# Poisson's ratio, elastic constant C44 and transverse speed of sound of crystals of space group I4_1/amd

The table lists the Poisson's ratio, elastic constant C44 and transverse speed of sound of 8 crystals of space group I4_1/amd, calculated with MACE-MPA-0 in MACE.

```
crystal  Poisson's ratio  C44 (GPa)  transverse speed of sound (km/s)
YScN2             0.2193     117.21                              5.04
SrLi4N2           0.2837      15.17                              3.22
BaLi4N2           0.2932      13.08                              2.66
HfSiS4            0.3333      40.58                              2.62
CoCu              0.3051     105.18                              2.84
CaLi4N2           0.2550      27.14                              4.48
TaBO4             0.2542     158.56                              4.44
LaNO4             0.3906      28.42                              2.11
```

- Crystals with a higher transverse speed of sound mostly have a lower Poisson's ratio.
- CoCu goes against this: its transverse speed of sound is higher than that of BaLi4N2 (2.84 km/s against 2.66 km/s), yet its Poisson's ratio is higher (0.3051 against 0.2932).
- At 5.04 km/s, the transverse speed of sound of YScN2 is the highest in the table. At 2.11 km/s, that of LaNO4 is the lowest.